## Calculated values: gap between filled and empty levels and maximum atomic spin moment of point defects in crystals that contain scandium

Calculations with PBE in CP2K supplied the gap between filled and empty levels and maximum atomic spin moment of the 10 point defects in crystals that contain scandium shown in the table. The crystal structures were relaxed beforehand with PBEsol.

```
crystal	crystal structure	defect	gap between filled and empty levels (eV)	max. spin moment of an atom (μB)
LuScSi2O7	C2	P-doped, cell of 33 atoms	1.005	0.795
ScAlO3	R3c	25% Pb	0.244	0.475
ScAl2InO6	R3	Ti-doped, cell of 40 atoms	0.171	0.959
Sc3PO7	R3m	7.14% F	0.153	0.277
ScAl4InN6	Cm	Cd-doped, cell of 36 atoms	0.111	0.441
LaSc2RuO6	R3	25% Zr	0.000	0.585
Sc2SO2	P6_3/mmc	Ti-doped, cell of 30 atoms	0.000	0.932
La2ScAlO6	R-3	Cd-doped, cell of 40 atoms	0.000	0.130
La2YScO6	Amm2	Sc interstitial, cell of 31 atoms	0.000	0.504
Sc2AlGaO6	R3	Sn-doped, cell of 40 atoms	0.000	0.588
```

Across the table, the maximum atomic spin moment and the gap between filled and empty levels vary without a recognizable connection.